## Computed surface energy and mean nearest-neighbour distance across films that contain phosphorus

For 10 films that contain phosphorus, we calculated surface energy and mean nearest-neighbour distance with MACE-MPA-0, using MACE. The results are given in the following table.

| crystal | crystal structure | film | surface energy (J/m²) | mean nearest-neighbour distance (Å) |
|---|---|---|---|---|
| In2AsP(11-20) | P3m1 | 8.4 Å | 0.45 | 2.574 |
| B3P2N(100) | Imm2 | 6.0 Å | 1.12 | 1.659 |
| Ga3InP4(010) | Cm | 5.9 Å | 0.65 | 2.368 |
| AlIn2As2P(010) | Imm2 | 12.5 Å | 0.47 | 2.506 |
| SrMn2P2(11-20) | P-3m1 | 5.7 Å | 1.04 | 2.424 |
| Ga2SbP(110) | Pmn2_1 | 10.7 Å | 0.39 | 2.431 |
| AlIn4As2P3(010) | Cm | 6.2 Å | 0.56 | 2.495 |
| Ga3As2P(100) | I-4m2 | 4.0 Å | 0.56 | 2.382 |
| AlGaPN(11-20) | R3m | 7.1 Å | 0.59 | 1.987 |
| InP(001) | rock salt | 8.2 Å | 0.29 | 2.715 |

At the upper end of the mean nearest-neighbour distance column stands InP(001) with 2.715 Å. At the lower end stands B3P2N(100) with 1.659 Å. The mean nearest-neighbour distance and the surface energy tend to move in opposite directions: a larger mean nearest-neighbour distance usually comes with a lower surface energy. Not every pair follows the rule. For AlIn2As2P(010) the mean nearest-neighbour distance is 2.506 Å and for Ga2SbP(110) it is 2.431 Å, yet the surface energy of AlIn2As2P(010) (0.47 J/m²) is higher than that of Ga2SbP(110) (0.39 J/m²). The same kind of deviation is seen between SrMn2P2(11-20) and AlGaPN(11-20). The mean nearest-neighbour distance of SrMn2P2(11-20) is larger than that of AlGaPN(11-20) (2.424 Å and 1.987 Å), and yet the surface energy of SrMn2P2(11-20) is higher, at 1.04 J/m² against 0.59 J/m². The mean nearest-neighbour distance is almost equal for SrMn2P2(11-20) (2.424 Å) and Ga2SbP(110) (2.431 Å), whereas the surface energy is 1.04 J/m² for the former and 0.39 J/m² for the latter.